Point defects in crystals that contain arsenic: defect formation energy and outward shift of the neighbours

Below are 13 point defects in crystals that contain arsenic with their defect formation energy and outward shift of the neighbours. We computed them with PBEsol, using VASP 6.6.1.

\begin{tabular}{lrrrr}
\hline
crystal & crystal structure & defect & defect formation energy (eV) & mean outward shift of neighbours (Å) \\
\hline
AlGa2SbAs2 & Imm2 & Al vacancy, cell of 29 atoms & 2.21 & -0.350 \\
Al2SbAs & P3m1 & As-on-Sb antisite (site 3 of 3), cell of 48 atoms & -0.69 & -0.134 \\
In2SbAs & R3m & As-on-Sb antisite (site 2 of 2), cell of 32 atoms & -0.25 & -0.121 \\
Ga4In2AsP5 & Pm & Ga-on-In antisite (next to 2 As and 2 P), cell of 24 atoms & -0.48 & -0.120 \\
Ca2AuAs & Immm & Au-on-Ca antisite, −3\% biaxial strain in the (110) plane, cell of 32 atoms & 2.17 & -0.072 \\
AlGa4As4P & R3m & P-on-As antisite (site 1 of 4), cell of 30 atoms & -0.25 & -0.064 \\
Al2GaAsP2 & Imm2 & Al-on-Ga antisite, cell of 30 atoms & -0.30 & 0.004 \\
LiCoAs & P4/nmm & Li-on-As antisite, cell of 24 atoms & 2.22 & 0.046 \\
Ga2In3As5 & R3m & In-on-As antisite (site 5 of 5), cell of 30 atoms & 1.81 & 0.103 \\
Al2GaAs2P & P3m1 & As-on-Ga antisite, cell of 24 atoms & 1.98 & 0.118 \\
In4SbAsP2 & Pm & Sb-on-As antisite, cell of 32 atoms & 0.39 & 0.127 \\
Si3As4 & P-43m & As-on-Si antisite, cell of 28 atoms & 0.64 & 0.128 \\
BaPtAs & P2\_13 & As-on-Pt antisite, cell of 24 atoms & 1.29 & 0.172 \\
\hline
\end{tabular}

Sorted by outward shift of the neighbours, the crystals show no clear pattern in defect formation energy. The 4 crystals that contain antimony have a mean outward shift of the neighbours of −0.119 Å. For the others, the mean is 0.035 Å.

All defects are neutral, and their energies refer to exchange of atoms with the pure elements.